For 10 crystals that contain barium, GPAW 26.7.0 calculations at the PBE+D3 level give the volume per atom, density and band gap shown below. Mean atomic masses are fixed by the formulas and need no calculation. The PBE+D3 band gaps are usually smaller than measured values.

| crystal | volume per atom (Å³) | mean atomic mass (u) | density (g/cm³) | band gap (eV) |
|---|---|---|---|---|
| BaHg (CsCl type) | 35.740 | 169 | 7.8 | 0.0 |
| BaSn (Cmcm) | 39.183 | 128 | 5.4 | 0.0 |
| BaGe (Cmcm) | 32.546 | 105 | 5.4 | 0.0 |
| BaSrF4 (P4/mmm) | 18.215 | 50 | 4.6 | 6.5 |
| BaClF (P4/nmm) | 23.708 | 64 | 4.5 | 5.4 |
| BaSi (Cmcm) | 30.737 | 83 | 4.5 | 0.0 |
| BaLiGaP2 (I-4m2) | 21.075 | 55 | 4.3 | 0.5 |
| BaS (NiAs type) | 32.922 | 85 | 4.3 | 2.3 |
| BaSrCl2F2 (Imma) | 21.958 | 56 | 4.2 | 5.7 |
| CsBaI3 (cubic perovskite) | 59.088 | 130 | 3.7 | 3.6 |

Crystals with a larger volume per atom mostly have a higher mean atomic mass as well. BaSn and BaHg break the pattern. The volume per atom of BaSn is larger (39.183 Å³ against 35.740 Å³), but its mean atomic mass is lower (128 u against 169 u).